We calculated the band gaps of 7 crystals of space group Pmm2 that contain nitrogen. The calculations used PBE+D3(BJ) and were run in ABINIT. The mean atomic mass column is not computed. It is fixed by the chemical formula.

\begin{tabular}{lrr}
\hline
crystal & mean atomic mass (u) & band gap (eV) \\
\hline
AlB3N4 & 14 & 2.46 \\
AlB7N8 & 13 & 2.06 \\
AlB3PN3 & 17 & 1.33 \\
B4PN3 & 15 & 1.12 \\
GaB7P4N4 & 20 & 0.00 \\
Ga4PN3 & 44 & 0.00 \\
InB7N8 & 19 & 0.00 \\
\hline
\end{tabular}

In general, a larger band gap goes with a lower mean atomic mass. AlB3N4 and AlB7N8 break the tendency. With 2.46 eV, AlB3N4 has a larger band gap than AlB7N8, which has 2.06 eV. Yet the mean atomic mass of AlB3N4, 14 u, is higher than that of AlB7N8, 13 u.